Crystals that contain germanium and their calculated band gaps

The following values are calculated, not measured: band gaps for 10 crystals that contain germanium, obtained with HSE06@PBE in GPAW. Before these calculations, the structures were relaxed with a different method, PBE. Unlike the other columns, the mean atomic mass is taken from the formula rather than from any calculation.

| crystal | structure | mean atomic mass (u) | band gap (eV) |
|---|---|---|---|
| GaAuGeTe4 | I-4 | 121.4 | 0.8 |
| Ge5Te4S | Cm | 90.6 | 0.9 |
| Ba3GeO5 | I4/mcm | 62.7 | 4.4 |
| Si2GeSn3S12 | P1 | 48.3 | 2.6 |
| ZrGeO4 | I4_1/a | 38.0 | 5.8 |
| ZrZn4Si2GeN8 | P1 | 37.1 | 3.6 |
| SiGe2SnO8 | Pm | 35.0 | 3.2 |
| ZrSiGe2O8 | P3 | 32.7 | 5.4 |
| Si4GeSn2CO16 | C2 | 28.8 | 5.0 |
| Li2Al2Si3GeO12 | P1 | 20.8 | 6.4 |

- The mean atomic mass and the band gap broadly move in opposite directions. Crystals with a higher mean atomic mass mostly have a smaller band gap.
- One departure from the trend: Ba3GeO5 has a higher mean atomic mass than SiGe2SnO8 (62.7 u versus 35.0 u), while its band gap is larger (4.4 eV versus 3.2 eV).
- Averaged over the 6 crystals that contain oxygen, the band gap is 5.0 eV. For the rest of the table the mean is 2.0 eV.
- The largest band gap in the table belongs to Li2Al2Si3GeO12 (6.4 eV), and the smallest to GaAuGeTe4 (0.8 eV).